Here we look at 10 point defects in crystals that contain nitrogen. For each one, the change in volume per atom and maximum gap near the Fermi level were computed with PBEsol, using VASP 6.6.1, and the results are collected in the table.

| crystal | crystal structure | defect | change in volume (%) | max. gap near the Fermi level (eV) |
|---|---|---|---|---|
| Sc2AlN3 | Immm | 16.7% Si, −1.5% biaxial strain in the (001) plane | 12.133 | 0.42 |
| ScIn3N4 | Pm | 25% C | 2.069 | 0.34 |
| AlGa2N3 | P3m1 | 25% Zn | 0.941 | 1.42 |
| Sc2InN3 | P-3m1 | C-doped, cell of 24 atoms | 0.909 | 0.75 |
| Ge3N4 | P6_3/m | 16.7% Al | 0.780 | 2.14 |
| YSc2In3N6 | P3m1 | C-doped, cell of 36 atoms | 0.647 | 1.12 |
| BN | wurtzite | C-doped, −0.75% biaxial strain in the (0001) plane, cell of 36 atoms | 0.458 | 4.30 |
| Sc3InN4 | I4/mmm | Sn-doped, cell of 32 atoms | -0.388 | 0.60 |
| GaInN2 | P3m1 | 8.33% Si | -2.159 | 0.24 |
| Sc3In2N5 | R-3m | Si-doped, cell of 30 atoms | -2.894 | 1.04 |

The largest maximum gap near the Fermi level belongs to C-doped BN (4.30 eV), the smallest to GaInN2 with 8.33% Si (0.24 eV). It is worth checking whether maximum gap near the Fermi level and change in volume per atom are related. In this table they show no clear connection. The 6 crystals that contain indium have a mean maximum gap near the Fermi level of 0.68 eV. For the others the mean is 2.07 eV.